## A table of bulk modulus, elastic constant C11 and minimum optical phonon frequency for crystals that contain silver

This table shows the bulk modulus, elastic constant C11 and minimum optical phonon frequency of 15 crystals that contain silver. None of the values is measured: all were calculated in LAMMPS 22 Jul 2025 with EAM.

```
crystal,structure,bulk modulus (GPa),C11 (GPa),min. optical phonon at Γ (cm⁻¹)
AgMo3,Pm-3n,249.45,440.25,128
Co4Cu3Ag,I4/mmm,130.45,161.89,106
Fe2Ag3Pd3,P4mm,143.49,184.47,90
Co2Ag,CdI2 type,153.74,238.44,82
AlCo2Ag,P-6m2,126.87,199.36,79
Zr4CoAg,I422,114.98,124.71,75
CoCu2Ag3,P4mm,118.62,160.02,69
Ag2Pd7,P-31m,170.62,245.11,68
Ti2CuAg,P3m1,105.06,148.12,65
Co2CuAg,P3m1,136.85,193.01,61
Cu7Ag2Pt3,P-4m2,135.49,154.15,61
CuAg,P3m1,139.30,224.07,58
Al2CuAg2,R3m,104.94,162.97,51
Ag2Au7,P-31m,153.15,205.45,46
Ti7Al4Ag3,P4mm,82.62,152.72,25
```

- The elastic constant C11 ranges from 124.71 GPa for Zr4CoAg to 440.25 GPa for AgMo3.
- Crystals with a higher bulk modulus tend to have a higher elastic constant C11 as well.
- We should not read too much into this tendency. For Cu7Ag2Pt3 the bulk modulus is 135.49 GPa and for Al2CuAg2 it is 104.94 GPa, so Cu7Ag2Pt3 has the higher bulk modulus. Its elastic constant C11, however, is lower, at 154.15 GPa against 162.97 GPa.
- A further exception is Fe2Ag3Pd3 compared with AlCo2Ag: its bulk modulus is higher (143.49 GPa against 126.87 GPa), yet its elastic constant C11 is lower (184.47 GPa against 199.36 GPa).